The following table reports calculated values of the mean nearest-neighbour distance, density and density of states near the Fermi level for 12 crystals of the CsCl type, obtained at the SCAN level in GPAW 26.7.0.

| crystal | mean nearest-neighbour distance (Å) | density (g/cm³) | DOS within 0.2 eV of the Fermi level (states/eV per atom) |
|---|---|---|---|
| InIr | 2.7732 | 15.527 | 0.6 |
| GaRu | 2.5860 | 10.652 | 0.8 |
| BePd | 2.4264 | 8.715 | 0.4 |
| TiRu | 2.6505 | 8.627 | 0.2 |
| TiRh | 2.6728 | 8.516 | 1.3 |
| ScRu | 2.7629 | 7.468 | 0.8 |
| MgPd | 2.7161 | 7.037 | 0.4 |
| AlNi | 2.4694 | 6.137 | 0.4 |
| CaPd | 3.0256 | 5.705 | 0.4 |
| CaCd | 3.2812 | 4.656 | 0.6 |
| CaIn | 3.3114 | 4.601 | 0.4 |
| LaMg | 3.4377 | 4.333 | 1.0 |

The data suggest that the mean nearest-neighbour distance is generally smaller in crystals whose density is higher. A counterexample is provided by InIr, whose density is higher than that of AlNi (15.527 g/cm³ against 6.137 g/cm³) while its mean nearest-neighbour distance is larger (2.7732 Å against 2.4694 Å). Of the crystals in the table, LaMg has the largest mean nearest-neighbour distance, at 3.4377 Å, while BePd has the smallest, at 2.4264 Å.